### The band gaps of crystals of 5 elements

The table below holds 21 crystals of 5 elements. Its columns give the band gaps. The values come from calculations with revPBE in GPAW. Structure relaxation was done separately, with PBEsol. Note the difference in origin: the mean atomic mass is set by the formula, while the other values are calculated.

\begin{tabular}{lrrr}
\hline
crystal & structure & mean atomic mass (u) & band gap (eV) \\
\hline
BaZrHfSnO6 & Fmm2 & 62.2 & 3.07 \\
K3TaNbSbO9 & Amm2 & 43.8 & 2.43 \\
CaLiNbPbO6 & F-43m & 44.3 & 2.19 \\
Al5In3Sb4As2P2 & Cm & 73.6 & 0.57 \\
BaSr2TiWO8 & R3m & 51.7 & 3.46 \\
LiTaP3HO10 & C2 & 27.6 & 0.36 \\
LiVP3HO10 & C2 & 19.5 & 0.00 \\
ZrHfSiGeO8 & I-4m2 & 41.5 & 4.82 \\
KCaZrNbO6 & F-43m & 35.9 & 2.45 \\
NaY3TeSeS3 & P-6 & 65.8 & 1.62 \\
Zn8Cd2TeSeS8 & Pm & 60.5 & 0.78 \\
TaNb2VC2N2 & Pm & 58.7 & 0.00 \\
Zn2Co2Ru2SiGe & P-4m2 & 68.9 & 0.00 \\
In2B2AsPN2 & Pm & 48.1 & 0.00 \\
AlGa6InAs2P6 & P1 & 56.0 & 1.42 \\
AlGa2InP2N2 & Pm & 46.4 & 0.32 \\
NaLiTiMoO6 & R3 & 27.0 & 2.37 \\
BaSrHfTiO6 & Pmm2 & 54.7 & 2.63 \\
YAl2Ga4InN8 & Pm & 40.5 & 1.55 \\
Al2Ga2Sb2PN & P2 & 60.2 & 0.00 \\
HgSnPb2Te3Se & Pm & 149.4 & 0.00 \\
\hline
\end{tabular}

Consider the 3 crystals that contain hafnium. Their band gap averages 3.51 eV. For all other crystals, the average is 1.08 eV. Compare the mean atomic mass with the band gap. No clear pattern connects the two in this table.

A caution applies here. The calculations say nothing about whether each crystal can be made. Some are known only on paper.